The table below lists the volume per atom and formation energy of 9 crystals that contain lead, calculated with r2SCAN+rVV10 in the unnamed code.

```
crystal            volume per atom (Å³)  formation energy (eV/atom)
SiGe2Pb3 (P3m1)                   30.78                       0.318
ZnSi4PbN2 (P-6m2)                 16.27                       0.173
Sn3PbTe4 (Pm-3m)                  32.34                      −0.328
SnPb3Te4 (Pm-3m)                  33.58                      −0.434
Pb6Te3SeS2 (Pmmm)                 30.91                      −0.532
BaPbPCl (Pmm2)                    31.36                      −1.207
BaPbAsCl (Pmm2)                   32.43                      −1.264
ThPbI6 (P-31c)                    44.36                      −1.419
ThPbI2Br4 (Cc)                    38.78                      −1.681
```

Crystals with a larger volume per atom generally had a lower formation energy. Sn3PbTe4 and Pb6Te3SeS2 went against this trend. Sn3PbTe4 had the larger volume per atom of the two (32.34 Å³ against 30.91 Å³), yet its formation energy was higher: −0.328 eV/atom against −0.532 eV/atom. The highest formation energy in the table belonged to SiGe2Pb3, at 0.318 eV/atom, and the lowest to ThPbI2Br4, at −1.681 eV/atom.